## Computed change in volume per atom, substitution energy and distance to the site's neighbours for point defects in crystals that contain aluminium

For 9 point defects in crystals that contain aluminium, we calculated the change in volume per atom, substitution energy and distance to the site's neighbours. The calculations used PBEsol and were carried out in Quantum ESPRESSO.

| crystal | crystal structure | defect | change in volume (%) | substitution energy (eV) | mean distance to neighbours (Å) |
|---|---|---|---|---|---|
| Al5InN6 | P3m1 | Ge-doped, cell of 48 atoms | −1.214 | 3.264 | 1.88 |
| Ti4AlInC2 | P-6m2 | N-doped, cell of 32 atoms | −0.677 | −2.246 | 2.08 |
| TaNbAl6 | P4/mmm | Ti-doped, cell of 32 atoms | −0.026 | 0.056 | 2.80 |
| Ga3AlN4 | P3m1 | Mg-doped, cell of 32 atoms | 1.302 | 3.075 | 2.03 |
| Al2InAs3 | P3m1 | Pb-doped, −1% biaxial strain in the (0001) plane, cell of 24 atoms | 2.062 | 1.850 | 2.73 |
| Sc2AlInN4 | Pmm2 | Cd-doped, cell of 32 atoms | 2.454 | 3.929 | 2.37 |
| Sc4AlN5 | R-3m | Si-doped, cell of 40 atoms | 3.221 | 7.383 | 2.41 |
| InAlN2 | R3m | Pb-doped, cell of 28 atoms | 3.969 | 4.241 | 2.31 |
| AlInO3 | P6_3/mmc | P-doped, cell of 30 atoms | 5.098 | 7.165 | 2.25 |

Look down the table, and a pattern appears. A larger change in volume per atom generally goes with a higher substitution energy. Ti-doped TaNbAl6 and Ge-doped Al5InN6 go against this tendency. Ti-doped TaNbAl6 has the larger change in volume per atom, −0.026 % against −1.214 %. Yet its substitution energy is lower, 0.056 eV against 3.264 eV. At the top of the substitution energy scale sits Si-doped Sc4AlN5, with 7.383 eV. At the bottom sits N-doped Ti4AlInC2, with −2.246 eV. Among the crystals, 5 contain nitrogen. Their mean substitution energy is 4.378 eV, compared with 1.706 eV for the others.

Each defect is neutral. Its energy counts atoms as exchanged with the pure elements.